## Computed energy above the bulk and mean nearest-neighbour distance for a set of single layers that contain sulfur

The table below summarises the energy above the bulk and mean nearest-neighbour distance of 8 single layers that contain sulfur. All values were obtained from PBE+D3(BJ) calculations performed in SIESTA 5.4.2.

```
crystal   energy above the bulk (J/m²)  mean nearest-neighbour distance (Å)
GeSeS                              0.4                                 2.51
Sn3Se5S                            0.4                                 2.70
SnSeS                              0.4                                 2.66
InS                                0.4                                 2.56
SnS2                               0.4                                 2.61
ZnCdP2S6                           0.3                                 2.18
GaInS2                             0.3                                 2.46
Ga2SeS                             0.3                                 2.43
```

Of the crystals considered, Sn3Se5S has the largest mean nearest-neighbour distance, at 2.70 Å, whereas ZnCdP2S6 has the smallest, at 2.18 Å. A larger mean nearest-neighbour distance is, for the most part, accompanied by a higher energy above the bulk.